# Data set on crystals of space group P3m1 that contain selenium, with band gaps

The values below were calculated, not measured. They cover band gaps for 11 crystals of space group P3m1 that contain selenium and were obtained with MS2 in VASP. These calculations used structures relaxed previously with PBE. The mean atomic mass needed no calculation beyond the formula.

| crystal | band gap (eV) | mean atomic mass (u) |
|---|---|---|
| Mg2Pb4SeS5 | 1.40 | 93 |
| MgCdSe2 | 1.31 | 74 |
| MgZn5Cd2Se8 | 1.25 | 75 |
| Cd2TeSe | 0.49 | 108 |
| Cd5PbTe5Se | 0.69 | 124 |
| Cd2SeS | 1.04 | 84 |
| Zn2SeS | 1.76 | 60 |
| HgCdSe2 | 0.00 | 118 |
| Mg3Se2S | 3.26 | 44 |
| Hg2SeS | 0.00 | 128 |
| Bi8Se3S | 0.00 | 162 |

Going down the group in Zn2SeS 1.76 eV, Cd2SeS 1.04 eV, Hg2SeS 0.00 eV, the band gap decreased at every step. On the whole, a higher mean atomic mass went with a smaller band gap in this table.

Against this tendency, Mg2Pb4SeS5 had a higher mean atomic mass than MgZn5Cd2Se8 (93 u and 75 u) but a larger band gap (1.40 eV and 1.25 eV). A mean band gap of 1.80 eV was found for the 4 crystals that contain magnesium, and of 0.57 eV for the others.